# Ionisation energy, band gap and electron affinity of films that contain selenium

Each row is one of 15 films that contain selenium. The columns give the ionisation energy, band gap and electron affinity. These were calculated in GPAW 26.7.0 with PBE. Before these calculations, the structures were relaxed with PBEsol.

```
crystal            crystal structure                     film  ionisation energy (eV)  band gap (eV)  electron affinity (eV)
HgSe(11-20)                 wurtzite                   10.9 Å                   5.334           0.59                    4.74
CdHgSeS(11-20)                   R3m                    6.4 Å                   5.540           1.19                    4.35
CdHgTeSe(11-20)                 P3m1                    8.9 Å                   5.368           1.10                    4.27
MgCd3Se2S2(010)                   Cm                    8.4 Å                   6.024           1.92                    4.10
GaCuSeS(010)                      Cc                    7.7 Å                   5.225           1.32                    3.91
Cd2TeSe(11-20)                  P3m1                    6.7 Å                   5.581           1.74                    3.84
BiSbSe3(010)                      Cc                   11.2 Å                   4.656           0.89                    3.76
Sn2PbTe2Se(11-20)               P3m1                    8.8 Å                   4.379           0.70                    3.68
InCuSe2(110)                   I-42d                    4.1 Å                   5.064           1.41                    3.65
MgZnSe2(11-20)                     –   8 Å, Se at the surface                   6.078           2.47                    3.61
Zn2SeS(11-20)                    R3m                    7.8 Å                   5.871           2.28                    3.59
InTlSe2(101)                  I4/mcm                    5.2 Å                   4.646           1.43                    3.22
Al6SeC3S2(10-10)                   –  10 Å, Al at the surface                   4.724           1.57                    3.15
ZnCdTeSe(11-20)                 P3m1                    4.3 Å                   5.678           2.63                    3.05
NaBiSeS(11-20)                   R3m                    4.1 Å                   4.809           2.12                    2.69
```

The electron affinity ranges from 2.69 eV for NaBiSeS(11-20) to 4.74 eV for HgSe(11-20). The electron affinity and the band gap tend to move in opposite directions. A larger electron affinity mostly goes with a smaller band gap. The tendency does not hold for MgCd3Se2S2(010) and Sn2PbTe2Se(11-20). The electron affinity of MgCd3Se2S2(010) is larger (4.10 eV, against 3.68 eV for Sn2PbTe2Se(11-20)). Its band gap is larger (1.92 eV, against 0.70 eV). The electron affinity of InCuSe2(110) is 3.65 eV, that of Zn2SeS(11-20) is 3.59 eV. These are almost equal. The band gap, however, is 1.41 eV for InCuSe2(110) and 2.28 eV for Zn2SeS(11-20).